Calculations with PET-OMAD-S, carried out in UPET 0.3.1, yielded the surface energy and mean nearest-neighbour distance of the 13 films with (100) faces shown in the table.

```
crystal          crystal structure    film  surface energy (J/m²)  mean nearest-neighbour distance (Å)
Ta4WC5(100)                   I4/m  10.6 Å                  2.180                               2.1130
Ti2VMoN2(100)                 Imm2   8.0 Å                  2.029                               1.9736
WMoN2(100)                    Pnnm   9.9 Å                  1.932                               2.1132
RuTe2(100)                    Pnnm  10.7 Å                  1.496                               2.5643
Pd2SiGe(100)                Pmn2_1   3.5 Å                  1.287                               2.3325
Ba2Ni5Ge4(100)                C2/m   5.4 Å                  1.032                               2.4608
AlGa2P3(100)                 I-4m2   7.7 Å                  0.922                               2.3308
Al2O3(100)                    C2/m  11.6 Å                  0.729                               1.7913
AlGa2SbAs2(100)              I-4m2   6.3 Å                  0.635                               2.4847
Mg4CdS5(100)                 I-4m2   8.1 Å                  0.565                               2.4001
GaSb(100)                    I-4m2  21.8 Å                  0.384                               2.8084
Sn3TeSe2(100)                 Immm   8.7 Å                  0.284                               2.8058
CsPbBr3(100)                I4/mcm   8.1 Å                  0.107                               2.9990
```

The surface energy ranges from 0.107 J/m² for CsPbBr3(100) to 2.180 J/m² for Ta4WC5(100). A general tendency is observed for the surface energy to fall as the mean nearest-neighbour distance rises. An exception is formed by RuTe2(100) and Al2O3(100): RuTe2(100) has the larger mean nearest-neighbour distance (2.5643 Å against 1.7913 Å), yet its surface energy is higher (1.496 J/m² against 0.729 J/m²).